Fermi velocity, volume per atom and density of states near the Fermi level of crystals of space group P3m1

We calculated the Fermi velocity, volume per atom and density of states near the Fermi level of 13 crystals of space group P3m1 with rev-vdW-DF2, running the calculations in CP2K. The table gathers the results. Unlike the other values, the mean atomic mass is simply worked out from the formula of each crystal.

<table>
<tr><th>crystal</th><th>mean Fermi velocity (×10⁵ m/s)</th><th>mean atomic mass (u)</th><th>volume per atom (Å³)</th><th>DOS within 0.2 eV of the Fermi level (states/eV per atom)</th></tr>
<tr><td>B2SbN</td><td>4.0</td><td>39.3</td><td>12.4</td><td>0.24</td></tr>
<tr><td>TiMoCN</td><td>2.5</td><td>42.5</td><td>10.3</td><td>0.91</td></tr>
<tr><td>VMoC</td><td>4.6</td><td>53.0</td><td>11.7</td><td>0.50</td></tr>
<tr><td>NbBrN</td><td>2.0</td><td>62.3</td><td>17.9</td><td>1.15</td></tr>
<tr><td>TaNF</td><td>2.1</td><td>71.3</td><td>13.4</td><td>0.86</td></tr>
<tr><td>HfNbCN</td><td>4.9</td><td>74.4</td><td>11.4</td><td>0.16</td></tr>
<tr><td>GePbC2</td><td>5.0</td><td>76.0</td><td>15.5</td><td>0.27</td></tr>
<tr><td>TaPF</td><td>3.7</td><td>77.0</td><td>16.7</td><td>0.66</td></tr>
<tr><td>HfWCN</td><td>4.1</td><td>97.1</td><td>10.9</td><td>0.34</td></tr>
<tr><td>InCuAg2</td><td>10.5</td><td>98.5</td><td>17.9</td><td>0.30</td></tr>
<tr><td>NbBiCl</td><td>4.1</td><td>112.4</td><td>24.1</td><td>0.60</td></tr>
<tr><td>AuBiSe2</td><td>4.2</td><td>141.0</td><td>29.9</td><td>0.27</td></tr>
<tr><td>AuBiTe2</td><td>4.2</td><td>165.3</td><td>37.4</td><td>0.28</td></tr>
</table>

As a rough rule, crystals with a higher density of states near the Fermi level tend to have a lower Fermi velocity. VMoC and B2SbN run against this tendency. VMoC has the higher density of states near the Fermi level of the two (0.50 states/eV per atom and 0.24 states/eV per atom), while its Fermi velocity is higher (4.6 ×10⁵ m/s and 4.0 ×10⁵ m/s). We can also point to InCuAg2 and AuBiSe2 as an exception. The values of density of states near the Fermi level are 0.30 states/eV per atom and 0.27 states/eV per atom, so InCuAg2 has the higher density of states near the Fermi level. Its Fermi velocity, though, is higher than that of AuBiSe2, with 10.5 ×10⁵ m/s against 4.2 ×10⁵ m/s. If we take only the crystals that contain nitrogen, there are 6 of them, and their mean Fermi velocity is 3.3 ×10⁵ m/s. The remaining ones come to 5.2 ×10⁵ m/s.